This exercise uses calculated data for 11 crystals of space group P3m1. The table gives bulk modulus, formation energy and elastic constant C33, obtained with PET-OMat-S in UPET.

| crystal | bulk modulus (GPa) | formation energy (eV/atom) | C33 (GPa) |
|---|---|---|---|
| In3SbPN | 52.8 | 0.128 | 109 |
| AlInNi2Cu2 | 114.1 | 0.089 | 214 |
| In6SbAsP2N2 | 57.7 | 0.077 | 118 |
| Co2Ni2PdPt | 195.0 | 0.031 | 347 |
| GaNiCu | 128.8 | -0.044 | 246 |
| GaIn2SbP2 | 48.5 | -0.142 | 107 |
| MgHg3Te2Se2 | 36.8 | -0.369 | 60 |
| TaNb3Mo2C3 | 231.4 | -0.408 | 404 |
| Zn4Te2SeS | 50.7 | -0.565 | 100 |
| HfTi3Al2C2 | 133.3 | -0.712 | 277 |
| Zn2SeS | 62.0 | -0.752 | 120 |

For TaNb3Mo2C3 the bulk modulus is 231.4 GPa, the highest value in the table. For MgHg3Te2Se2 it is 36.8 GPa, the lowest value. The elastic constant C33 and the bulk modulus go roughly hand in hand here. A higher elastic constant C33 generally comes with a higher bulk modulus. GaIn2SbP2 and Zn4Te2SeS run against this tendency. Although GaIn2SbP2 has the higher elastic constant C33 (107 GPa, compared with 100 GPa for Zn4Te2SeS), its bulk modulus of 48.5 GPa is lower than the 50.7 GPa of Zn4Te2SeS. Of the crystals in the table, 3 contain selenium. Their average bulk modulus is 49.8 GPa. For the remaining crystals the average is 120.2 GPa. We should keep one limit in mind. The calculations say nothing about whether each crystal can be made. Some are purely theoretical.